## The ionisation energy, mean nearest-neighbour distance, minimum direct gap and surface energy of films with (10-10) faces that contain oxygen

We calculate the ionisation energy, mean nearest-neighbour distance, minimum direct gap and surface energy of 8 films with (10-10) faces that contain oxygen with PBE in the unnamed code, and the following table reports the results.

```
crystal            crystal structure    film  ionisation energy (eV)  mean nearest-neighbour distance (Å)  minimum direct gap (eV)  surface energy (J/m²)
V2Tl4O7(10-10)                 P-3m1   5.3 Å                     5.8                                1.973                     2.65                    0.2
SiO2(10-10)                   P3_121  11.6 Å                     7.4                                1.591                     2.39                    2.4
ZnO(10-10)                  wurtzite   8.5 Å                     5.8                                1.922                     1.04                    0.8
GaCuO2(10-10)               P6_3/mmc  10.5 Å                     5.1                                1.892                     1.02                    0.6
MgZn3Cd2O6(10-10)               P31m  15.3 Å                     5.7                                1.997                     0.97                    0.7
AlInCu2O4(10-10)               P-3m1   8.1 Å                     4.9                                1.898                     0.89                    0.5
MgCdO2(10-10)                   R-3m   5.4 Å                     4.3                                2.003                     0.49                    1.3
LaCuO2(10-10)                   R-3m   6.7 Å                     4.1                                1.893                     0.21                    1.1
```

The ionisation energy and the minimum direct gap largely move together: where the ionisation energy is higher, the minimum direct gap is usually larger too. SiO2(10-10) and V2Tl4O7(10-10) depart from the trend. With an ionisation energy of 7.4 eV, SiO2(10-10) exceeds V2Tl4O7(10-10) (5.8 eV), yet the minimum direct gap of SiO2(10-10), 2.39 eV, is smaller than that of V2Tl4O7(10-10), 2.65 eV. The ionisation energy spans a range from 4.1 eV for LaCuO2(10-10) to 7.4 eV for SiO2(10-10). A mean ionisation energy of 4.7 eV characterizes the 3 crystals that contain copper, compared with 5.8 eV for the others. A near match in ionisation energy between V2Tl4O7(10-10) (5.8 eV) and MgZn3Cd2O6(10-10) (5.7 eV) does not carry over to the minimum direct gap, which is 2.65 eV for the one and 0.97 eV for the other.